## Crystals of space group I4/mmm and their formation energy, density and volume per atom

Calculations with SevenNet at the SevenNet-l3i5 level furnish the formation energy, density and volume per atom of the 16 crystals of space group I4/mmm collected in the following table.

```
crystal    formation energy (eV/atom)  density (g/cm³)  volume per atom (Å³)
Hg3W                            0.986             15.7                  20.8
CoPt2                          -0.116             17.9                  13.9
Ni3Sn                          -0.197              9.4                  13.0
Ta3NbAl4                       -0.298              9.2                  16.8
AlPd7                          -0.335             10.5                  15.2
ZrGa3                          -0.480              7.1                  17.7
ThNi2Ge2                       -0.716              9.7                  17.0
YFe2Si2                        -0.718              5.7                  15.0
HfNi2Si2                       -0.767              8.6                  13.7
RbCuO                          -0.966              4.0                  22.6
Na5Br4Cl                       -1.687              2.9                  26.7
Ba2PbO4                        -1.981              7.0                  18.5
Ti3Bi4O12                      -2.057              7.9                  12.9
Mg3Zn2O5                       -2.144              4.8                   9.9
Ba2SnO4                        -2.344              6.3                  17.1
Y2CuO4                         -2.659              5.7                  12.7
```

There is a general tendency for the density to be higher in those crystals whose formation energy is higher. The tendency does not hold for YFe2Si2 and Ti3Bi4O12. Although the formation energy of YFe2Si2 is higher (-0.718 eV/atom as against -2.057 eV/atom), its density of 5.7 g/cm³ is lower than the 7.9 g/cm³ of Ti3Bi4O12. The tendency is also broken by RbCuO and Ba2SnO4. Of the two, RbCuO has the higher formation energy, -0.966 eV/atom as against -2.344 eV/atom, while its density (4.0 g/cm³) is nonetheless lower than that of Ba2SnO4 (6.3 g/cm³).